This table gives the Drude plasma energy and volume per atom of 13 crystals of two elements. The values come from PBEsol calculations run in VASP 6.6.1.

| crystal | structure | Drude plasma energy (eV) | volume per atom (Å³) |
|---|---|---|---|
| BaSi | Cmcm | 2.056 | 30.46 |
| Ti3In | P4/mmm | 3.423 | 17.56 |
| Ti3Ag | I4/mmm | 3.655 | 16.38 |
| TiAl | P-6m2 | 4.345 | 16.34 |
| TiPd2 | I4/mmm | 4.473 | 14.90 |
| SrGa4 | I4/mmm | 4.715 | 20.52 |
| Ag2O | CdI2 type | 4.836 | 13.67 |
| NbAg | Cmme | 5.841 | 16.99 |
| WGe | Pmma | 6.956 | 14.93 |
| NiW3 | Cu3Au type | 6.963 | 14.42 |
| CoN | zinc blende | 7.573 | 9.25 |
| Zn3In2 | R-3m | 8.163 | 20.00 |
| ZnIn | C2/m | 10.054 | 20.09 |

Among these crystals, the volume per atom is largest for BaSi (30.46 Å³). It is smallest for CoN (9.25 Å³). The volume per atom varies without a clear pattern when the crystals are compared by Drude plasma energy.